For 17 sheets that contain selenium, the ionisation energy, electron affinity, minimum direct gap and mean nearest-neighbour distance were calculated with r2SCAN using VASP 6.6.1, and the results are given in the table.

\begin{tabular}{lrrrr}
\hline
crystal & ionisation energy (eV) & electron affinity (eV) & minimum direct gap (eV) & mean nearest-neighbour distance (Å) \\
\hline
Cs2Se & 2.43 & 0.622 & 2.1 & 3.536 \\
Tl2Se & 4.41 & 2.937 & 2.0 & 3.024 \\
Al3TeSeS & 5.88 & 3.752 & 2.1 & 2.421 \\
Al4Se3S & 6.10 & 3.807 & 2.4 & 2.397 \\
PbPSe3 & 5.93 & 4.017 & 2.0 & 2.375 \\
VReSe4 & 5.35 & 4.293 & 1.2 & 2.476 \\
Sb2Se3 & 5.30 & 4.294 & 1.2 & 2.655 \\
NbReSe4 & 5.52 & 4.322 & 1.4 & 2.529 \\
HfSe3 & 5.57 & 4.748 & 1.0 & 2.529 \\
Zr2PtSe6 & 5.82 & 4.809 & 1.3 & 2.588 \\
Zr3Te2Se3S & 5.23 & 4.919 & 0.4 & 2.696 \\
ZrSe2 & 6.02 & 5.115 & 1.5 & 2.698 \\
HfSn2Se6 & 6.23 & 5.564 & 1.2 & 2.694 \\
GeSnSe4 & 6.11 & 5.602 & 0.7 & 2.603 \\
ZrTiSe2S2 & 5.85 & 5.647 & 0.3 & 2.516 \\
ZrSn2Se3S3 & 6.46 & 5.709 & 1.2 & 2.593 \\
TiSeS & 6.70 & 5.793 & 0.9 & 2.459 \\
\hline
\end{tabular}

An inverse relation between electron affinity and minimum direct gap is seen: the crystals with a larger electron affinity mostly show a smaller minimum direct gap. An exception to this tendency is provided by ZrSn2Se3S3 and Zr3Te2Se3S: ZrSn2Se3S3 has the larger electron affinity of the two (5.709 eV against 4.919 eV), yet its minimum direct gap (1.2 eV) is larger than that of Zr3Te2Se3S (0.4 eV). ZrSe2 and VReSe4 likewise run counter to the trend, since for ZrSe2 a larger electron affinity (5.115 eV versus 4.293 eV) is accompanied by a larger minimum direct gap (1.5 eV versus 1.2 eV). Values of the electron affinity range from 0.622 eV for Cs2Se to 5.793 eV for TiSeS.